### Calculated electron–phonon coupling constant, basal-plane phonon-limited resistivity at 300 K and electron mean free path at 300 K for crystals of three elements

Let's look at 17 crystals of three elements. We use the unnamed code with PBEsol to calculate their electron–phonon coupling constant, basal-plane phonon-limited resistivity at 300 K and electron mean free path at 300 K, and the table sums them up.

```
crystal,electron–phonon coupling λ,basal-plane phonon-limited resistivity at 300 K (μΩ cm),electron mean free path at 300 K (nm)
Mo6Si2Ge (P-62m),0.8,151,2.3
TiMoN2 (P-6m2),0.8,50,2.2
TiWC (I-4m2),0.4,44,3.7
HfNbN (P3m1),0.2,39,10.2
TaMoN (R3m),0.7,33,3.0
TiNb2Si2 (P4/mbm),0.2,32,12.2
TiTaMo (P3m1),0.7,32,3.7
Nb2CN (P-6m2),0.7,31,4.2
Mo2SbP (P-6m2),0.4,28,4.9
Sc2ZnGa (P4/mmm),0.2,22,6.8
LuRu2Si2 (I4/mmm),0.3,20,7.9
HfCo2Si2 (I4/mmm),0.2,19,10.4
TiTa3C4 (P4/mmm),0.6,16,5.3
Ti2CN (P4/mmm),0.5,15,7.3
InAg2Sb (P-6m2),0.5,13,8.7
VWSi4 (P4/mmm),0.2,13,12.8
Ti2SiN (P6_3/mmc),0.3,9,11.3
```

If we compare any two crystals, the one with the higher basal-plane phonon-limited resistivity at 300 K most often has the shorter electron mean free path at 300 K. Compare TiNb2Si2 with TiTa3C4. With 32 μΩ cm against 16 μΩ cm, TiNb2Si2 has the higher basal-plane phonon-limited resistivity at 300 K, yet its electron mean free path at 300 K of 12.2 nm comes out longer than the 5.3 nm we find for TiTa3C4. We also see it for HfNbN compared with Mo2SbP: HfNbN has the higher basal-plane phonon-limited resistivity at 300 K, 39 μΩ cm to 28 μΩ cm, while its electron mean free path at 300 K of 10.2 nm is longer than the 4.9 nm we get for Mo2SbP.